Listed below are 8 point defects in crystals that contain strontium with their outward shift of the neighbours, maximum gap near the Fermi level and maximum atomic spin moment. All values were computed with PBEsol using Quantum ESPRESSO 7.5.

```
crystal     crystal structure                                      defect  mean outward shift of neighbours (Å)  max. gap near the Fermi level (eV)  max. spin moment of an atom (μB)
BaSr2O3                 P-3m1                Sr vacancy, cell of 23 atoms                                  0.24                               2.735                             0.235
SrO                 rock salt                Sr vacancy, cell of 31 atoms                                  0.20                               3.439                             0.234
BaSr2Ti3O9              P-3m1  Ti vacancy (site 1 of 2), cell of 29 atoms                                  0.13                               1.710                             0.522
BaSrTi2O6                  Cm  Ti vacancy (site 2 of 2), cell of 29 atoms                                  0.12                               1.710                             0.580
SrLaGaO4                 I4mm                Ga vacancy, cell of 34 atoms                                  0.08                               3.028                             0.292
Sr3AsCl3                Pm-3m                Cl vacancy, cell of 27 atoms                                  0.03                               0.820                             0.026
SrCl2                fluorite                Cl vacancy, cell of 23 atoms                                 -0.01                               3.986                             0.027
SrTiO3       cubic perovskite         Ti-on-Sr antisite, cell of 40 atoms                                 -0.05                               1.718                             1.412
```

The data show no systematic dependence of outward shift of the neighbours on maximum atomic spin moment. Of the crystals listed, the Sr vacancy in BaSr2O3 has the largest outward shift of the neighbours (0.24 Å) and the Ti-on-Sr antisite in SrTiO3 the smallest (-0.05 Å).